Below are 10 crystals that contain arsenic with their density and volume per atom. All values are calculated: PW91, run in GPAW. PW91 usually gives volumes slightly larger than measured, and so densities slightly too low. I cannot tell from these calculations whether every crystal here can be made. Some of them exist only on paper.

```
crystal             density (g/cm³)  volume per atom (Å³)
Al3As2N (I-4m2)               3.729                  18.2
Ga2SbAs (Pmc2_1)              5.208                  26.8
Ga3As2N (Cmc2_1)              5.415                  19.1
AlAs (wurtzite)               3.601                  23.5
Ga5InSb2AsP3 (Pm)             4.810                  25.2
GaIn3BiAs3 (Amm2)             5.794                  30.4
GaAs (wurtzite)               5.024                  23.9
Al2GaSb2As (I-4m2)            4.430                  27.6
BAs (wurtzite)                5.112                  13.9
Al2InSb2As (I-4m2)            4.582                  29.4
```

Sorting by density gives no clear order in the volume per atom. To get density in g/cm³, I divide the mean atomic mass in u by the volume per atom in Å³ and multiply by 1.6605.